**Table of work function, layer spacing and mean nearest-neighbour distance for sheets that contain selenium**

The table below covers 9 sheets that contain selenium. For each one it gives the work function, layer spacing and mean nearest-neighbour distance as I computed them with PBE+D3(BJ) in VASP.

```
crystal                   form  work function (eV)  layer spacing (Å)  mean nearest-neighbour distance (Å)
Pt2Se3S               2 layers                4.61             9.7227                                2.462
MoSe2                 2 layers                5.05             6.3604                                2.529
TiMoSe4               3 layers                5.56             6.2683                                2.531
TaMoSe4               4 layers                5.45             6.2335                                2.554
TiSe2     parallel, Se over Ti                5.31             6.1781                                2.545
Hf3TaSe8              2 layers                5.00             6.1024                                2.636
VSe2                  3 layers                5.02             5.9976                                2.469
ScNbSe4               2 layers                5.62             5.9808                                2.598
YNbSe4                2 layers                5.70             5.9403                                2.628
```

The layer spacing ranges from 5.9403 Å for YNbSe4 up to 9.7227 Å for Pt2Se3S. The mean nearest-neighbour distance and the layer spacing run against each other fairly well: a larger mean nearest-neighbour distance mostly means a smaller layer spacing, with some exceptions. One case that doesn't fit is TaMoSe4 compared with VSe2. The mean nearest-neighbour distance of TaMoSe4 is 2.554 Å and that of VSe2 is 2.469 Å, but the layer spacing of TaMoSe4 (6.2335 Å) is larger than the 5.9976 Å of VSe2. I also see this with Hf3TaSe8 compared to ScNbSe4. The mean nearest-neighbour distance of Hf3TaSe8 is larger, 2.636 Å against 2.598 Å, while its layer spacing is larger, 6.1024 Å against 5.9808 Å.